Density and volume per atom for a set of crystals that contain copper

For 15 crystals that contain copper, we calculated the density and volume per atom with r2SCAN in VASP, and the results are collected in the table below. Unlike the other columns, the mean atomic mass is obtained from the formula rather than from the calculations.

```
crystal       structure  density (g/cm³)  volume per atom (Å³)  mean atomic mass (u)
ZnCu2O4          spinel             6.00                10.146                    37
Al2NiCu4Ag           Pm             7.79                12.646                    59
LaNi4Cu           P-6m2             8.51                14.216                    73
Al2Cu             P-3m1             4.56                14.255                    39
CuGe              P2_13             7.67                14.751                    68
CuAgPdSn             Pm            10.09                16.316                    99
CdCuSnO3           Pmm2             5.36                17.695                    57
CuAgPdBi          F-43m            11.22                18.006                   122
CuSn          CsCl type             8.24                18.371                    91
CdCu2GeS4         I-42m             4.62                19.785                    55
CaCuAs         P6_3/mmc             4.96                19.906                    60
Cu2HgGeSeS3          Cm             5.77                20.700                    72
Zn3CuSiSn3P8         C2             4.36                21.222                    56
K5CuS3            P-62m             2.07                31.708                    39
In2CuAuTe4          I-4             6.54                31.756                   125
```

CuAgPdBi shows the highest density in the set, 11.22 g/cm³, and K5CuS3 the lowest, 2.07 g/cm³. Across the table, density and mean atomic mass broadly rise together. One departure from this trend involves ZnCu2O4 and Zn3CuSiSn3P8: although the density of ZnCu2O4 is higher (6.00 g/cm³ versus 4.36 g/cm³), its mean atomic mass, 37 u, is lower than that of Zn3CuSiSn3P8, 56 u. Despite heavier atoms, Zn3CuSiSn3P8 falls below ZnCu2O4 in density. Each atom of Zn3CuSiSn3P8 occupies 21.222 Å³, compared with 10.146 Å³ in ZnCu2O4, and since density is mean atomic mass over volume per atom, this larger volume decides the comparison. Of the crystals in the table, 3 contain silver. Their mean density is 9.70 g/cm³, whereas that of the others is 5.72 g/cm³.